**Table of maximum atomic spin moment and work function for films that contain arsenic**

Below are the maximum atomic spin moment and work function of 9 films that contain arsenic. None of these numbers are measured. They come from PBEsol calculations done in GPAW 26.7.0.

| crystal | crystal structure | film | max. spin moment of an atom (μB) | work function (eV) |
|---|---|---|---|---|
| SrCo2As2(101) | I4/mmm | 7.4 Å | 0.0 | 4.03 |
| Mn3Sb2As(10-10) | – | 10 Å, As at the surface | 3.1 | 4.66 |
| FeNiAs2(11-20) | – | 7 Å, Fe at the surface | 1.5 | 4.95 |
| Cr2SbAs(100) | Pmn2_1 | 3.6 Å | 2.6 | 4.95 |
| CrNiAs2(11-20) | – | 7 Å, Cr at the surface | 1.1 | 4.59 |
| Mn3AsP2(100) | – | 8 Å, As at the surface | 2.3 | 4.72 |
| BaCo2As2(101) | I4/mmm | 7.4 Å | 0.0 | 3.76 |
| LiFeAs(100) | P4/nmm | 3.7 Å | 1.9 | 4.14 |
| Fe2As(100) | P4/nmm | 7.1 Å | 2.4 | 4.63 |

If you compare maximum atomic spin moments and work functions, the crystals with the larger maximum atomic spin moments mostly also have the larger work functions. The trend does not hold everywhere. Fe2As(100) has a larger maximum atomic spin moment than FeNiAs2(11-20) (2.4 μB vs. 1.5 μB), and still its work function (4.63 eV) is smaller than that of FeNiAs2(11-20) (4.95 eV).